Net spin moments per atom of crystals that contain tellurium

We calculate the net spin moments per atom of 6 crystals that contain tellurium with SCAN in GPAW and collect the values in the table below. The structures come from a prior relaxation with rev-vdW-DF2. We obtain the mean atomic mass from the formula, not from the calculations.

\begin{tabular}{lrrr}
\hline
crystal & structure & mean atomic mass (u) & net moment per atom (μB) \\
\hline
MnPTe3 & C2/m & 93.74 & 0.0 \\
ReMoTe4 & P-6m2 & 132.09 & 0.1 \\
FeSbTe2S2 & P-6m2 & 82.82 & 0.3 \\
TaFeTe2S2 & P-6m2 & 92.69 & 0.4 \\
NbFeTe2S2 & P-6m2 & 78.01 & 0.5 \\
Mn2Ge2TeSe3 & Pm & 77.46 & 1.2 \\
\hline
\end{tabular}

Mn2Ge2TeSe3 has the largest net spin moment per atom in the table, 1.2 μB, and MnPTe3 the smallest, 0.0 μB. The mean atomic mass and the net spin moment per atom largely move in opposite directions. Compare ReMoTe4 with MnPTe3: ReMoTe4 has the higher mean atomic mass (132.09 u versus 93.74 u) but the larger net spin moment per atom (0.1 μB versus 0.0 μB). NbFeTe2S2 and Mn2Ge2TeSe3 have nearly the same mean atomic mass (78.01 u and 77.46 u) but clearly different net spin moments per atom (0.5 μB and 1.2 μB).